# A table of density of states near the Fermi level, work function and mean nearest-neighbour distance for films with (100) faces

Here we have 12 films with (100) faces. For each one the table gives the density of states near the Fermi level, work function and mean nearest-neighbour distance. These are calculated values, from PBE runs in Quantum ESPRESSO.

```
crystal         crystal structure                     film  DOS within 0.2 eV of the Fermi level (states/eV per atom)  work function (eV)  mean nearest-neighbour distance (Å)
Ni4ReMo(100)                 C2/m                    3.8 Å                                                      2.167                 5.1                               2.5291
FeCoB2(100)                Pmn2_1                    6.0 Å                                                      0.632                 5.0                               1.9261
NiPtGe2(100)               Pmn2_1                    3.6 Å                                                      0.430                 4.9                               2.4917
CoNi3PdPt(100)                  –  13 Å, Pd at the surface                                                      1.389                 4.9                               2.5186
Pd2SiGe(100)               Pmn2_1                    5.2 Å                                                      0.380                 4.5                               2.4384
TiMo(100)                    Cmmm                   11.1 Å                                                      1.362                 3.7                               2.6240
TiTa2Mo3(100)                   –  10 Å, Ti at the surface                                                      1.240                 3.6                               2.6937
Ti2SiC(100)                P2_1/m                   14.0 Å                                                      0.645                 3.5                               2.1987
Nb4CN2(100)                I4/mmm                   11.1 Å                                                      0.512                 3.4                               2.1330
Hf4ZnSi(100)                 I422                   13.2 Å                                                      0.903                 3.1                               2.7251
La2Sb(100)                 I4/mmm                    4.7 Å                                                      1.926                 2.7                               3.2281
ZrTiN2(100)                  C2/m                   20.0 Å                                                      0.399                 2.5                               2.1477
```

Start with the extremes. Ni4ReMo(100) has the highest density of states near the Fermi level in the table, at 2.167 states/eV per atom. Pd2SiGe(100) has the lowest, at 0.380 states/eV per atom. The mean nearest-neighbour distance and the density of states near the Fermi level tend to rise together in this table. A crystal with a larger mean nearest-neighbour distance will most often have a higher density of states near the Fermi level. A few may break the pattern. Here is a case that breaks the rule. Pd2SiGe(100) has a mean nearest-neighbour distance of 2.4384 Å, FeCoB2(100) one of 1.9261 Å. So the mean nearest-neighbour distance is larger for Pd2SiGe(100). Its density of states near the Fermi level is 0.380 states/eV per atom, though, and that is lower than 0.632 states/eV per atom for FeCoB2(100). Hf4ZnSi(100) and Ni4ReMo(100) likewise go against the tendency. With 2.7251 Å, Hf4ZnSi(100) has a larger mean nearest-neighbour distance than Ni4ReMo(100), which has 2.5291 Å. But the density of states near the Fermi level of Hf4ZnSi(100) is lower: 0.903 states/eV per atom, compared with 2.167 states/eV per atom for Ni4ReMo(100). In this table, 3 crystals contain molybdenum. Their mean density of states near the Fermi level is 1.590 states/eV per atom. The remaining crystals average 0.802 states/eV per atom. The mean nearest-neighbour distance of Ni4ReMo(100) is 2.5291 Å. That of CoNi3PdPt(100) is 2.5186 Å, almost the same. The density of states near the Fermi level values are 2.167 states/eV per atom and 1.389 states/eV per atom. These differ clearly.